# Calculated density and mean nearest-neighbour distance for crystals that contain lead

This table covers density and mean nearest-neighbour distance for 19 crystals that contain lead. The numbers come from calculations. They were run in VASP with rev-vdW-DF2. The atomic mass column needs no calculation. The formula fixes it.

| crystal | density (g/cm³) | mean nearest-neighbour distance (Å) | mean atomic mass (u) |
|---|---|---|---|
| CuPbH12N2O6 (P-1) | 3.8 | 1.11 | 18.5 |
| PbTiO3 (R3m) | 8.1 | 2.01 | 60.6 |
| Sn5PbO8 (P-1) | 6.3 | 2.10 | 66.3 |
| ZnPbO2 (Pmma) | 6.9 | 2.10 | 76.1 |
| ZnPbO2 (R-3m) | 7.8 | 2.16 | 76.1 |
| MoPbO3 (cubic perovskite) | 9.1 | 2.17 | 70.2 |
| Si4Ge3PbC2 (R3m) | 5.3 | 2.17 | 56.1 |
| SnPbO2 (Pbcm) | 7.8 | 2.18 | 89.5 |
| SnPb3O4 (Pm) | 8.7 | 2.22 | 100.5 |
| SnPbO2 (P2_1/m) | 7.7 | 2.23 | 89.5 |
| InPbH2N (P-6m2) | 6.0 | 2.24 | 67.6 |
| VSnPbC (P3m1) | 8.0 | 2.38 | 97.2 |
| SnPbSeC (P3m1) | 6.9 | 2.48 | 104.2 |
| ZrPbS3 (R3m) | 5.3 | 2.61 | 78.9 |
| SnPbAs2 (R3m) | 5.8 | 2.68 | 118.9 |
| PbSb2Te2S2 (R3m) | 6.5 | 2.91 | 110.0 |
| Ag2PbBiI (P3m1) | 8.1 | 2.95 | 151.8 |
| SnPb3Se4 (P4mm) | 7.8 | 2.96 | 132.0 |
| SnPbI4 (C2/m) | 5.5 | 3.21 | 138.9 |

Sort the crystals by mean atomic mass. The density then shows no clear order. The top value of the density belongs to MoPbO3: 9.1 g/cm³. The bottom value belongs to CuPbH12N2O6: 3.8 g/cm³.